**Table of density, volume per atom, minimum direct gap and formation energy for crystals of space group Amm2**

Below are 9 crystals of space group Amm2 with their density, volume per atom, minimum direct gap and formation energy. I computed every value in SIESTA at the PBE level.

| crystal | density (g/cm³) | volume per atom (Å³) | minimum direct gap (eV) | formation energy (eV/atom) |
|---|---|---|---|---|
| In4AsP3 | 4.71 | 27.6 | 0.2 | -0.2399 |
| Na5LiS6 | 1.95 | 22.3 | 1.5 | -0.9678 |
| CsPbBr3 | 4.62 | 41.7 | 1.9 | -1.5663 |
| CaZn3O4 | 4.37 | 14.3 | 1.4 | -1.7742 |
| MgNb2SnO8 | 4.46 | 14.2 | 2.0 | -2.2037 |
| LaTaPb2O6 | 7.47 | 18.5 | 2.6 | -2.3623 |
| RbKTa2O6 | 7.28 | 13.3 | 2.1 | -2.7166 |
| CaZr2PbO6 | 6.13 | 14.2 | 3.3 | -2.9379 |
| SrLa4PbO8 | 6.41 | 18.1 | 3.1 | -2.9719 |

I see a tendency for crystals with a higher formation energy to have a smaller minimum direct gap, with some exceptions. Against this tendency, the minimum direct gap of Na5LiS6 (1.5 eV) is larger than that of CaZn3O4 (1.4 eV), although Na5LiS6 has a higher formation energy (-0.9678 eV/atom against -1.7742 eV/atom). The formation energy ranges from -2.9719 eV/atom for SrLa4PbO8 up to -0.2399 eV/atom for In4AsP3. The 6 crystals that contain oxygen have a mean formation energy of -2.4944 eV/atom, the others one of -0.9247 eV/atom.